**A table of crystals that contain oxygen with their minimum optical phonon frequency, Poisson's ratio, maximum zone-centre phonon frequency without LO shift and effective hole mass**

Below are the minimum optical phonon frequency, Poisson's ratio, maximum zone-centre phonon frequency without LO shift and effective hole mass of 9 crystals that contain oxygen. We calculated them with WC, using SIESTA.

```
crystal	structure	min. optical phonon at Γ (cm⁻¹)	Poisson's ratio	max. phonon at Γ, no LO shift (cm⁻¹)	hole mass (mₑ)
ZnO	wurtzite	54.2	0.4002	546.9	0.457
BaAu2O2	I4_1/amd	40.2	0.3903	546.8	0.376
TiZn2PbO6	R3	115.3	0.3394	660.4	2.048
Cu2O	Pn-3m	53.3	0.4921	660.3	0.356
Zn3CdO4	Amm2	49.1	0.4108	593.4	0.264
LiNbO3	R3c	147.9	0.2579	873.8	1.847
Sn2SeO3	R-3m	57.7	0.2630	524.7	1.882
BaLi2O2	I4_1/amd	-60.4	0.2991	740.3	1.066
BaTi2SnO6	Amm2	68.6	0.2356	796.6	0.826
```

Of all the crystals here, Cu2O has the highest Poisson's ratio: 0.4921. At the other end sits BaTi2SnO6, with 0.2356. Compare the Poisson's ratio with the effective hole mass. In most cases the crystal whose Poisson's ratio is higher has the smaller effective hole mass. Compare TiZn2PbO6 and BaTi2SnO6. TiZn2PbO6 has the higher Poisson's ratio, 0.3394 against 0.2356. But its effective hole mass, 2.048 mₑ, is larger than the 0.826 mₑ of BaTi2SnO6. Read the minus signs with care. A negative entry here is an imaginary frequency, and it tells us that the structure is unstable as it stands.